**Minimum direct gaps of crystals of space group P3m1 that contain sulfur**

For 8 crystals of space group P3m1 that contain sulfur, minimum direct gaps were calculated with G0W0@PBEsol, using VASP. The results are tabulated below. These calculations start from structures relaxed with r2SCAN. Mean atomic mass follows directly from composition and needs no calculation.

```
crystal	mean atomic mass (u)	minimum direct gap (eV)
Zn4Se3S	66	2.31
Zn4Te2SeS	78	1.18
MgPbS2	74	2.40
Cd3HgSe2S2	95	0.75
Cd4SeS3	78	1.41
Zn4SeS3	55	2.64
Zn3BeS4	42	3.81
Cd4Se3S	90	1.22
```

The largest minimum direct gap in the table belongs to Zn3BeS4 (3.81 eV), the smallest to Cd3HgSe2S2 (0.75 eV). Crystals with a larger minimum direct gap mostly have a lower mean atomic mass. Compare MgPbS2 and Zn4Se3S: minimum direct gap is 2.40 eV and 2.31 eV, mean atomic mass is 74 u and 66 u. So MgPbS2 has the larger minimum direct gap but the higher mean atomic mass. The 3 crystals that contain cadmium have a mean minimum direct gap of 1.13 eV. The others average 2.47 eV.